The table below lists the mean nearest-neighbour distance and maximum atomic spin moment of 9 crystals that contain hafnium, all calculated with LDA in VASP.

```
crystal            mean nearest-neighbour distance (Å)  max. spin moment of an atom (μB)
HfTi2VO8 (Cmmm)                                   1.93                              0.80
Hf2TiVO8 (Pmmm)                                   1.95                              0.98
Hf2VWO8 (Cmmm)                                    1.97                              1.86
Hf2TiNbO8 (Cmm2)                                  1.99                              0.38
Hf2TiNbO8 (Pmm2)                                  2.00                              0.34
HfTiVO6 (P3m1)                                    2.02                              0.99
HfTaCrN3 (P3m1)                                   2.12                              1.79
HfTaV2S8 (P2/m)                                   2.34                              0.71
CaHfCo5Ni5 (Cmm2)                                 2.38                              1.31
```

For these entries, knowing the mean nearest-neighbour distance does not allow the maximum atomic spin moment to be judged in any clear way.